# Comparison of crystals that contain ruthenium by calculated density and electron–phonon coupling constant

The table collects the calculated density and electron–phonon coupling constant of 10 crystals that contain ruthenium, obtained with PBEsol as implemented in ABINIT.

\begin{tabular}{lrrr}
\hline
crystal & structure & density (g/cm³) & electron–phonon coupling λ \\
\hline
TiRu & CsCl type & 8.725 & 0.14 \\
ZrRu & CsCl type & 9.456 & 0.17 \\
TiAlRu2 & Heusler & 8.404 & 0.48 \\
Al2RhRu & Heusler & 8.170 & 0.11 \\
RuSi & CsCl type & 8.692 & 0.15 \\
ScRu & CsCl type & 7.631 & 0.45 \\
Ta3Ru & Fm-3m & 16.367 & 0.26 \\
Al2NiRu & Heusler & 7.125 & 0.16 \\
GaRu & CsCl type & 10.590 & 0.53 \\
Ti2RuMo & Heusler & 8.290 & 0.49 \\
\hline
\end{tabular}

A clear correlation between density and electron–phonon coupling constant is not found in the present data. Nearly matching densities (8.170 g/cm³ and 8.290 g/cm³) are found for Al2RhRu and Ti2RuMo, yet their electron–phonon coupling constants of 0.11 and 0.49 are clearly distinct. The largest electron–phonon coupling constant in the table is found for GaRu (0.53), and the smallest electron–phonon coupling constant for Al2RhRu (0.11).